We use VASP 6.6.1 with SCAN to calculate the band gap, effective electron mass and effective hole mass of 10 single layers. The table shows the results. The crystal structures come from an earlier relaxation with r2SCAN+D3(BJ).

```
crystal       band gap (eV)  electron mass (mₑ)  hole mass (mₑ)
HgPbTe2                 0.4               0.042             0.1
Bi2Sb2Te5S              0.7               0.110             0.4
BiSb3Te2Se4             1.0               0.113             0.7
WS2                     1.9               0.284             0.4
GeSn2Se6                0.6               0.330             0.4
W2MoS6                  1.8               0.347             0.5
ZrHf2TiBr4N4            1.8               0.368             0.4
ZnCdBr2Cl2              4.2               0.409             0.9
HfPt2S6                 1.9               1.027             2.3
CdMoTeO6                3.5               1.053             3.7
```

The band gap and the effective electron mass mostly rise together: a larger band gap usually comes with a larger effective electron mass. BiSb3Te2Se4 does not follow this trend. Its band gap is larger than that of GeSn2Se6 (1.0 eV against 0.6 eV), but its effective electron mass is smaller (0.113 mₑ against 0.330 mₑ). The same happens with WS2 and W2MoS6. WS2 has the larger band gap, at 1.9 eV compared with 1.8 eV for W2MoS6, but its effective electron mass is smaller, at 0.284 mₑ against 0.347 mₑ. The largest band gap we find is that of ZnCdBr2Cl2, 4.2 eV, and the smallest band gap is that of HgPbTe2, 0.4 eV.